Calculated values of density, density of states near the Fermi level, mean nearest-neighbour distance and formation energy are tabulated for 10 crystals of space group P6_3/mmc. The method is PBEsol and the program VASP.

| crystal | density (g/cm³) | DOS within 0.2 eV of the Fermi level (states/eV per atom) | mean nearest-neighbour distance (Å) | formation energy (eV/atom) |
|---|---|---|---|---|
| Zr2CO | 6.963 | 0.25 | 2.287 | -1.8651 |
| TaIr3 | 21.451 | 0.36 | 2.726 | -0.6827 |
| MnBeN2 | 5.430 | 0.37 | 1.905 | -0.4802 |
| TiAs | 6.069 | 0.42 | 2.535 | -0.8907 |
| Ru2C3 | 8.698 | 0.57 | 1.865 | 0.5088 |
| Zr2InSi | 6.226 | 0.61 | 2.721 | -0.4633 |
| V2InC | 7.316 | 0.62 | 2.235 | -0.4362 |
| NiSb | 7.332 | 0.70 | 2.482 | 0.0549 |
| TiAg3 | 9.269 | 1.05 | 2.840 | 0.1068 |
| Mn3Si | 7.323 | 1.39 | 2.470 | -0.2707 |

The density of states near the Fermi level ranges from 0.25 states/eV per atom for Zr2CO to 1.39 states/eV per atom for Mn3Si. The formation energy and the density of states near the Fermi level tend to rise together. Compare Ru2C3 with Mn3Si: the formation energy is 0.5088 eV/atom and -0.2707 eV/atom respectively, so Ru2C3 has the higher formation energy, yet its density of states near the Fermi level is lower (0.57 states/eV per atom against 1.39 states/eV per atom).